# The transverse speed of sound, formation energy and shear modulus of crystals of space group C2

Here are 9 crystals of space group C2 with their transverse speed of sound, formation energy and shear modulus. None of these numbers were measured. They come from PET-OMAD-S calculations run in UPET 0.3.1. One column needs no calculation. The mean atomic mass comes straight from the formula.

| crystal | transverse speed of sound (km/s) | formation energy (eV/atom) | shear modulus (GPa) | mean atomic mass (u) |
|---|---|---|---|---|
| TaNb2Al2W3 | 2.652 | -0.1013 | 88.4 | 121.53 |
| Nb6As5P | 3.147 | -0.7968 | 78.0 | 80.25 |
| Ga6SbAs2P3 | 2.848 | -0.2985 | 39.6 | 65.24 |
| Al4GaInAs2P4 | 3.253 | -0.4350 | 37.8 | 47.18 |
| Al2GaIn3Sb6 | 2.116 | -0.0876 | 23.5 | 99.89 |
| AlIn3Hg2Se8 | 1.631 | -0.4919 | 16.2 | 100.31 |
| BeAg2SiS4 | 1.914 | -0.4816 | 15.4 | 47.63 |
| In2Ag2Te3S | 1.540 | -0.2536 | 13.9 | 107.53 |
| Li2In4Bi2SeS3 | 1.470 | -0.5138 | 11.6 | 88.86 |

In most cases, the crystal with the higher transverse speed of sound also has the higher shear modulus. Not every crystal fits. Al4GaInAs2P4 has a higher transverse speed of sound than TaNb2Al2W3, 3.253 km/s against 2.652 km/s. Yet its shear modulus is lower, 37.8 GPa against 88.4 GPa. At the top for shear modulus stands TaNb2Al2W3, with 88.4 GPa. At the bottom stands Li2In4Bi2SeS3, with 11.6 GPa. Split the table in two. The 5 crystals that contain indium average 20.6 GPa in shear modulus, the rest 55.4 GPa.